The volume per atom, maximum zone-centre phonon frequency without LO shift, elastic constant C11 and Poisson's ratio given below for 8 crystals that contain iridium come from calculations with MACE-MPA-0 in MACE 0.3.16.

```
crystal	volume per atom (Å³)	max. phonon at Γ, no LO shift (cm⁻¹)	C11 (GPa)	Poisson's ratio
ScIrSi3 (I4mm)	16.2	405.9	160.96	0.37
Mn6AuIr (P-6m2)	12.8	199.7	172.46	-0.02
Al2CuIr (Heusler)	13.4	305.9	202.32	0.40
CoIrSi4 (R-3m)	14.3	355.9	228.66	0.40
MnCoIrSi (F-43m)	12.5	290.7	270.18	0.36
InPt2Ir (P4/mmm)	16.3	170.4	273.83	0.35
Co2NiIr (P3m1)	12.1	238.9	431.44	0.31
Ta6RhIr (Pm-3)	17.0	193.8	460.03	0.36
```

As a rule, though not in every case, the crystals with a higher maximum zone-centre phonon frequency without LO shift are also those with a higher Poisson's ratio. Mn6AuIr and InPt2Ir go against this tendency: with a maximum zone-centre phonon frequency without LO shift of 199.7 cm⁻¹, Mn6AuIr exceeds InPt2Ir (170.4 cm⁻¹) in this respect, yet its Poisson's ratio, -0.02, is lower than that of InPt2Ir, 0.35.